On the volume per atom and net spin moment per atom of crystals that contain tin

Calculations with VASP at the PBE+U level furnish the volume per atom and net spin moment per atom of the 6 crystals that contain tin collected in the following table. It should be borne in mind that the mean atomic mass follows from the formula rather than from the calculations.

\begin{tabular}{lrrrr}
\hline
crystal & structure & mean atomic mass (u) & volume per atom (Å³) & net moment per atom (μB) \\
\hline
K2Ni2Sn2O7 & P-31m & 42 & 14.0 & 0.31 \\
Sr3VSn2O9 & C2/c & 46 & 13.2 & 0.07 \\
Mn3SnP4O16 & Pm & 28 & 12.7 & 0.54 \\
V2SnPbO7 & Ima2 & 49 & 12.5 & 0.00 \\
CoSnO3 & R-3 & 45 & 11.8 & 0.00 \\
CrGe2Sn7O20 & C2/m & 45 & 11.7 & 0.07 \\
\hline
\end{tabular}

Taken as a whole, the table shows the net spin moment per atom decreasing as the mean atomic mass increases, albeit not in every case. The tendency does not hold for Sr3VSn2O9 and CoSnO3. Although the mean atomic mass of Sr3VSn2O9 is higher (46 u as against 45 u), its net spin moment per atom of 0.07 μB is larger than the 0.00 μB of CoSnO3.